Listing of bulk modulus, transverse speed of sound, longitudinal speed of sound and Young's modulus for crystals that contain copper

All values below come from PBEsol calculations in the unnamed plane-wave code and give the bulk modulus, transverse speed of sound, longitudinal speed of sound and Young's modulus of 19 crystals that contain copper.

```
crystal	bulk modulus (GPa)	transverse speed of sound (km/s)	longitudinal speed of sound (km/s)	Young's modulus (GPa)
ScInCu (P6_3/mmc)	90.07	2.59	4.707	117.1
TiAlCuRh (F-43m)	178.69	2.75	5.865	150.6
Al3NiCuRu (P4mm)	167.88	3.56	6.493	217.3
ZnCu2GeS4 (I-42m)	85.93	2.84	5.463	95.0
Al2Cu2SeS3 (C2)	86.30	2.96	5.796	91.1
Cu3Rh (Cmmm)	196.37	2.62	5.343	187.4
Sc3CoCu2 (P-3m1)	108.63	2.81	5.464	116.9
In2CuAsS2 (I-4m2)	67.28	2.20	4.410	66.9
V3Cu (Pm-3n)	198.03	3.38	6.553	215.6
Y2ScCu2AgO6 (C2)	129.44	2.65	5.825	101.3
NiCu2Sn (Amm2)	150.14	2.33	4.797	139.3
Al2CuAu (P3m1)	117.88	1.73	4.204	72.5
TlCu7O4 (C2/m)	86.57	0.97	3.694	19.3
CuIrWMo (Pmm2)	296.60	2.77	5.391	320.4
CdCuAgGeTe4 (I-4)	50.10	1.69	3.469	46.9
Cu4SiGeTe6 (Cm)	59.88	2.01	3.916	64.0
Al3CuP2S2 (P-4m2)	88.56	3.67	6.952	103.0
Ba2Cu2O3 (C2/m)	51.54	1.86	3.806	48.2
CaCu2Sn2 (C2/m)	70.15	2.19	4.146	81.5
```

A higher bulk modulus mostly goes with a higher Young's modulus. Compare TlCu7O4 with In2CuAsS2: the bulk modulus of TlCu7O4 is higher at 86.57 GPa (against 67.28 GPa), but its Young's modulus of 19.3 GPa is lower than the 66.9 GPa of In2CuAsS2.

Compare also Y2ScCu2AgO6 with ScInCu: the higher bulk modulus belongs to Y2ScCu2AgO6 at 129.44 GPa, against 90.07 GPa for ScInCu, yet Y2ScCu2AgO6 has the lower Young's modulus, 101.3 GPa against 117.1 GPa. Crystals that contain germanium (3 in the table) average 65.30 GPa in bulk modulus, against 130.26 GPa for the others. Of all entries, CuIrWMo has the highest bulk modulus, 296.60 GPa, and CdCuAgGeTe4 the lowest, 50.10 GPa.